Band gaps of crystals that contain sulfur from calculation

For this numerical experiment the band gaps of 14 crystals that contain sulfur were calculated with LDA, using GPAW, and the results are collected in the following table. The structures used here were not relaxed in the present calculations but had previously been relaxed with r2SCAN. The column giving the mean atomic mass is determined by the formula of each crystal rather than by the calculations.

```
crystal	band gap (eV)	mean atomic mass (u)
Hg6TeSeS4 (P3m1)	0.00	128.2
Cd3Pb3Se4S2 (P4mm)	0.00	111.6
Cd3TeSeS (Imm2)	0.29	96.0
Cu3SbTe3S (Cm)	0.00	90.9
Al2Hg3S6 (R3)	1.01	77.1
LiTa2AgS6 (Cmmm)	0.00	66.9
Zn3HgS4 (P-43m)	1.10	65.6
Zn4TeS3 (Cm)	0.70	60.7
ZnIn2S4 (spinel)	0.99	60.5
AgGaS2 (I-42d)	0.88	60.4
BeCd3S4 (I-42m)	1.43	59.3
GaCuS2 (I-42d)	0.70	49.3
Mg2GeSnS6 (R3)	0.89	43.2
Zn2BeS3 (P3m1)	2.57	39.3
```

If only the 3 crystals that contain selenium are considered, the average band gap is 0.10 eV, whereas the other crystals give an average of 0.93 eV. A general tendency emerges from the data, in that a lower mean atomic mass is usually found in crystals with a larger band gap. One pair that departs from this trend is Zn3HgS4 and GaCuS2. Although the band gap of Zn3HgS4 is larger (1.10 eV compared with 0.70 eV), its mean atomic mass of 65.6 u is higher than the 49.3 u found for GaCuS2.